Table of mean nearest-neighbour distance and density: crystals that contain lithium

This table collects 11 crystals that contain lithium. Their mean nearest-neighbour distance and density were calculated with VASP at the LAK level. The mean atomic mass is not a calculated result. It follows directly from the formula.

| crystal | mean nearest-neighbour distance (Å) | mean atomic mass (u) | density (g/cm³) |
|---|---|---|---|
| Li2AuGe (F-43m) | 2.70 | 70.87 | 7.745 |
| LiZr2InNi (Cmmm) | 2.69 | 72.58 | 6.319 |
| LiCuPd (Imma) | 2.65 | 58.97 | 6.133 |
| Li2GaRh (F-43m) | 2.61 | 46.63 | 5.651 |
| Li2ZnGe (F-43m) | 2.66 | 37.97 | 4.355 |
| LiTaCu2S4 (P-42m) | 2.35 | 55.40 | 3.924 |
| Li2AlAg (F-43m) | 2.75 | 37.18 | 3.864 |
| Li2MnN2 (P-3m1) | 1.96 | 19.37 | 3.818 |
| LiAgB2S4 (I-4) | 2.10 | 33.08 | 3.438 |
| LiMg2Zn (Heusler) | 2.87 | 30.23 | 2.769 |
| LiCdCl3 (cubic perovskite) | 2.82 | 45.14 | 2.646 |

On the whole, density and mean atomic mass rise together here: a higher density usually comes with a higher mean atomic mass. An example that goes the other way: the density of Li2MnN2 (3.818 g/cm³) is higher than that of LiCdCl3 (2.646 g/cm³), and still Li2MnN2 has a lower mean atomic mass, 19.37 u compared with 45.14 u. Although its atoms are heavier, LiCdCl3 is the less dense of the two because they take up more room, 28.33 Å³ per atom against 8.42 Å³ for Li2MnN2. If you sort by density, Li2AuGe comes out on top with 7.745 g/cm³, while LiCdCl3 sits at the bottom with 2.646 g/cm³.